## Calculated maximum shift of a host atom, defect formation energy and outward shift of the neighbours of point defects in crystals that contain tellurium

Calculations with PBEsol in VASP provided the maximum shift of a host atom, defect formation energy and outward shift of the neighbours for the 16 point defects in crystals that contain tellurium in the following table.

| crystal | crystal structure | defect | max. shift of a host atom (Å) | defect formation energy (eV) | mean outward shift of neighbours (Å) |
|---|---|---|---|---|---|
| Ca4Te3Se | Pm-3m | Te-on-Ca antisite (next to 6 Te), cell of 32 atoms | 0.2 | 5.65 | 0.03 |
| MgZn5Te3S3 | P3m1 | Zn-on-Te antisite (site 3 of 3), cell of 36 atoms | 0.2 | 3.36 | −0.11 |
| LaSbTe | P4/nmm | Te vacancy, cell of 23 atoms | 0.1 | 2.63 | 0.11 |
| ZrSiTe | P4/nmm | Si vacancy, cell of 23 atoms | 0.1 | 2.54 | 0.02 |
| ZnCdTe2 | P3m1 | Zn vacancy, cell of 35 atoms | 0.4 | 2.12 | −0.15 |
| CdHgTeSe | Pmm2 | Te-on-Hg antisite, cell of 32 atoms | 0.5 | 1.86 | 0.08 |
| HgCdTe2 | R3m | Hg vacancy, cell of 27 atoms | 0.3 | 1.79 | −0.29 |
| ZnHg4Te5 | R3m | Te vacancy (site 3 of 5), cell of 29 atoms | 2.4 | 1.52 | −0.19 |
| Sb2Te2Se | – | Se vacancy, sheet, cell of 34 atoms | 0.1 | 1.43 | −0.06 |
| Zn3Hg3TeSe5 | P3m1 | Se-on-Hg antisite (next to 4 Se), cell of 36 atoms | 1.0 | 1.35 | −0.01 |
| HgZnTe2 | P3m1 | Hg vacancy, cell of 35 atoms | 0.4 | 1.18 | −0.33 |
| Al8Te4SeS3 | – | Al vacancy (site 3 of 4), sheet, cell of 31 atoms | 1.6 | 1.06 | −0.28 |
| Te5Se7 | P1 | Te vacancy (site 2 of 5), cell of 35 atoms | 0.6 | 0.76 | 0.21 |
| GeSb2Te4 | R-3m | Sb vacancy, cell of 27 atoms | 0.2 | 0.67 | −0.17 |
| GeTe | rock salt | Ge vacancy, cell of 31 atoms | 0.0 | 0.59 | 0.01 |
| PtSnTe2S2 | Cm | Sn-on-Te antisite (site 1 of 3), cell of 24 atoms | 0.3 | 0.25 | −0.01 |

Of all entries, the Te-on-Ca antisite in Ca4Te3Se has the highest defect formation energy (5.65 eV) and the Sn-on-Te antisite in PtSnTe2S2 the lowest (0.25 eV). Between outward shift of the neighbours and defect formation energy, the table shows no evident trend.

Only neutral defects are considered. The energies take the pure elements as the source and sink of exchanged atoms.